Listed below are 6 crystals of space group P2_1/m together with their minimum direct gap and mean nearest-neighbour distance, as obtained from calculations with PBEsol in VASP.

<table>
<tr><th>crystal</th><th>minimum direct gap (eV)</th><th>mean nearest-neighbour distance (Å)</th></tr>
<tr><td>Rb2AgAsO4</td><td>1.4</td><td>2.07</td></tr>
<tr><td>Sc3AlN4</td><td>0.2</td><td>2.16</td></tr>
<tr><td>BaHfAl2O6</td><td>2.3</td><td>1.87</td></tr>
<tr><td>Lu2Si2O7</td><td>5.0</td><td>1.72</td></tr>
<tr><td>BaTiAl2O6</td><td>2.0</td><td>1.86</td></tr>
<tr><td>BaZrAl2O6</td><td>2.6</td><td>1.87</td></tr>
</table>

Ordering the crystals by minimum direct gap shows that the mean nearest-neighbour distance mostly runs the other way. Those with a larger minimum direct gap usually have a smaller mean nearest-neighbour distance. The trend does not hold for all pairs. The minimum direct gap of BaZrAl2O6 is larger than that of BaTiAl2O6 (2.6 eV against 2.0 eV), but its mean nearest-neighbour distance is larger (1.87 Å against 1.86 Å). The crystals Lu2Si2O7 and Sc3AlN4 mark the two ends of the range in minimum direct gap, with 5.0 eV and 0.2 eV, respectively. The series BaTiAl2O6 2.0 eV, BaZrAl2O6 2.6 eV, BaHfAl2O6 2.3 eV replaces one element by successive members further down the same group. The minimum direct gap neither rises nor falls consistently over these steps.